# Table of formation energy, Poisson's ratio, elastic constant C11 and Young's modulus across crystals that contain tellurium

The following table gives calculated formation energy, Poisson's ratio, elastic constant C11 and Young's modulus for 7 crystals that contain tellurium. The calculations used PBE and were carried out in VASP 6.6.1.

| crystal | structure | formation energy (eV/atom) | Poisson's ratio | C11 (GPa) | Young's modulus (GPa) |
|---|---|---|---|---|---|
| Ge2SnTeSe2 | P3m1 | -0.24 | 0.23 | 85 | 54.6 |
| ZnGaInTe4 | I-4 | -0.38 | 0.25 | 42 | 40.2 |
| MgSnTe2 | P4/mmm | -0.51 | 0.25 | 77 | 64.2 |
| CaTiTeO2 | P4/mmm | -1.93 | 0.27 | 225 | 121.5 |
| Zn4TeSeS2 | P-4m2 | -0.65 | 0.29 | 105 | 72.5 |
| Zn2TeSe | P4/mmm | -0.25 | 0.30 | 102 | 73.2 |
| AlAgTe2 | P-3m1 | -0.19 | 0.40 | 78 | 30.5 |

Sorting by Young's modulus and by formation energy gives broadly opposite orders, since crystals with a higher Young's modulus tend to have a lower formation energy. When Zn2TeSe and MgSnTe2 are compared, the tendency is reversed: Zn2TeSe has the higher Young's modulus, 73.2 GPa against 64.2 GPa, yet its formation energy is higher, -0.25 eV/atom against -0.51 eV/atom.